I ran LDA calculations in SIESTA 5.4.2 for 6 crystals of the WC type, and the table collects their Fermi velocity and maximum atomic spin moment. All structures come from an earlier relaxation with PBEsol. The mean atomic mass needs no calculation and follows directly from each formula.

| crystal | mean Fermi velocity (×10⁵ m/s) | max. spin moment of an atom (μB) | mean atomic mass (u) |
|---|---|---|---|
| AlCo | 3.921 | 0.433 | 43 |
| CoNi | 3.151 | 1.578 | 59 |
| CoRh | 3.063 | 1.706 | 81 |
| FeNi | 3.026 | 2.258 | 57 |
| NiAg | 2.979 | 0.255 | 83 |
| CoAg | 2.698 | 1.659 | 83 |

Of all entries, FeNi has the largest maximum atomic spin moment, at 2.258 μB, and NiAg has the smallest, at 0.255 μB. In this set, maximum atomic spin moment and mean atomic mass do not seem to be related in any clear way.